# Electron affinity, band gap and ionisation energy of films that contain gallium

For 12 films that contain gallium, the table gives the electron affinity, band gap and ionisation energy as calculated in GPAW 26.7.0 at the PBEsol+D3 level. Before the calculations, each structure was relaxed using r2SCAN.

```
crystal          crystal structure   film  electron affinity (eV)  band gap (eV)  ionisation energy (eV)
Ga2O3(0001)                   R-3c  9.0 Å                     3.9            2.9                    6.75
GaAlN2(010)                     Cm  7.9 Å                     3.5            2.2                    5.74
GaAgSe2(110)                 I-42d  6.3 Å                     4.2            1.6                    5.72
Ga2InSbAs2(100)               Imm2  4.2 Å                     3.6            1.3                    4.95
GaInP2(11-20)                 P3m1  6.0 Å                     4.5            1.1                    5.57
AlGa4Sb5(100)                 Imm2  4.3 Å                     3.9            1.0                    4.94
GaInS3(11-20)                  R3c  9.5 Å                     5.3            1.0                    6.32
GaAgO2(11-20)                 R-3m  9.0 Å                     4.6            0.7                    5.26
Al2GaAs3(11-20)               P3m1  6.0 Å                     4.9            0.3                    5.23
AlGa4As4P(100)                Imm2  6.0 Å                     4.8            0.3                    5.17
Ga5As3P2(100)                 Imm2  5.9 Å                     4.9            0.3                    5.23
Al2GaN3(11-20)               P-3m1  5.8 Å                     4.4            0.3                    4.69
```

The mean band gap is 0.6 eV among the 4 crystals that contain arsenic and 1.4 eV among the rest. Crystals with a larger electron affinity mostly have a smaller band gap. GaInS3(11-20) and Al2GaN3(11-20) go against this tendency. GaInS3(11-20) has the larger electron affinity (5.3 eV against 4.4 eV), yet its band gap is larger: 1.0 eV against 0.3 eV.